# Computed gap between filled and empty levels and maximum atomic spin moment for point defects in crystals that contain aluminium

Here are 8 point defects in crystals that contain aluminium, each with its gap between filled and empty levels and maximum atomic spin moment. The numbers come from calculations with LDA, run in GPAW. The crystal structures were relaxed beforehand with r2SCAN.

| crystal | crystal structure | defect | gap between filled and empty levels (eV) | max. spin moment of an atom (μB) |
|---|---|---|---|---|
| AlBN2 | R3m | Al vacancy, cell of 27 atoms | 0.503 | 0.3 |
| ScAl2GaO6 | R3 | Al vacancy (site 1 of 2), cell of 39 atoms | 0.000 | 0.3 |
| Al2Ga2SiO8 | Cm | 6.25% N | 0.896 | 0.3 |
| LuAl2BiO6 | R3 | Sn-doped, cell of 40 atoms | 0.145 | 0.3 |
| YAlO3 | R32 | 16.7% N | 0.119 | 0.2 |
| GaAlN2 | P3m1 | Pb-doped, cell of 36 atoms | 0.000 | 0.1 |
| AlGaB4N6 | Pm | N vacancy (site 3 of 6), cell of 23 atoms | 0.000 | 0.1 |
| LuAlO3 | R3c | 25% Cd | 0.000 | 0.1 |

In most cases, the crystals with the larger gap between filled and empty levels also show the larger maximum atomic spin moment. The tendency does not hold for YAlO3 with 16.7% N and the Al vacancy in ScAl2GaO6. Of the two, YAlO3 with 16.7% N has the larger gap between filled and empty levels, at 0.119 eV compared with 0.000 eV. But its maximum atomic spin moment of 0.2 μB is smaller than the 0.3 μB of the Al vacancy in ScAl2GaO6.